The table gives defect formation energy, outward shift of the neighbours and density of states near the Fermi level of 11 nitrogen vacancies in crystals that contain nitrogen. These are calculated values, obtained with PBEsol in Quantum ESPRESSO.

<table>
<tr><th>crystal</th><th>crystal structure</th><th>defect</th><th>defect formation energy (eV)</th><th>mean outward shift of neighbours (Å)</th><th>DOS within 0.4 eV of the Fermi level (states/eV per atom)</th></tr>
<tr><td>Zr3CN</td><td>R3c</td><td>N vacancy, cell of 29 atoms</td><td>3.91</td><td>0.07</td><td>0.62</td></tr>
<tr><td>Ti2NbMoN4</td><td>P-3m1</td><td>N vacancy (next to 3 Nb and 3 Ti), cell of 31 atoms</td><td>3.43</td><td>0.05</td><td>0.58</td></tr>
<tr><td>Zr4Al2CN</td><td>P-3m1</td><td>N vacancy, cell of 31 atoms</td><td>4.90</td><td>0.06</td><td>0.50</td></tr>
<tr><td>VMo3N4</td><td>P-3m1</td><td>N vacancy (next to 6 Mo), cell of 31 atoms</td><td>1.83</td><td>0.00</td><td>0.44</td></tr>
<tr><td>ZrNb3C2N2</td><td>P3m1</td><td>N vacancy (next to 6 Nb), cell of 31 atoms</td><td>2.25</td><td>0.01</td><td>0.37</td></tr>
<tr><td>ZrN</td><td>rock salt</td><td>N vacancy, cell of 53 atoms</td><td>3.82</td><td>0.06</td><td>0.34</td></tr>
<tr><td>ZrHfN2</td><td>P4/mmm</td><td>N vacancy (next to 2 Hf and 4 Zr), cell of 31 atoms</td><td>3.48</td><td>0.03</td><td>0.34</td></tr>
<tr><td>Zr6CN5</td><td>P-3m1</td><td>N vacancy (site 2 of 3), cell of 35 atoms</td><td>3.45</td><td>0.08</td><td>0.31</td></tr>
<tr><td>Ti4CN3</td><td>P-3m1</td><td>N vacancy (site 2 of 2), cell of 31 atoms</td><td>3.44</td><td>0.07</td><td>0.31</td></tr>
<tr><td>Al2InPN2</td><td>P3m1</td><td>N vacancy (next to 3 Al and 1 In), cell of 23 atoms</td><td>3.03</td><td>0.05</td><td>0.18</td></tr>
<tr><td>Ga2PN</td><td>P3m1</td><td>N vacancy, cell of 35 atoms</td><td>1.69</td><td>-0.09</td><td>0.15</td></tr>
</table>

- In most cases, a higher defect formation energy goes with a larger outward shift of the neighbours.
- Compare the N vacancy in Zr4Al2CN and the N vacancy in Zr6CN5. Defect formation energy: 4.90 eV and 3.45 eV. Outward shift of the neighbours: 0.06 Å and 0.08 Å. So the N vacancy in Zr4Al2CN has the higher defect formation energy but the smaller outward shift of the neighbours.
- The N vacancy in ZrN and the N vacancy in Ti4CN3 are another exception. The N vacancy in ZrN has the higher defect formation energy (3.82 eV against 3.44 eV), but its outward shift of the neighbours is smaller (0.06 Å against 0.07 Å).
- The N vacancy in Zr4Al2CN has the highest defect formation energy in the table, at 4.90 eV. The N vacancy in Ga2PN has the lowest, at 1.69 eV.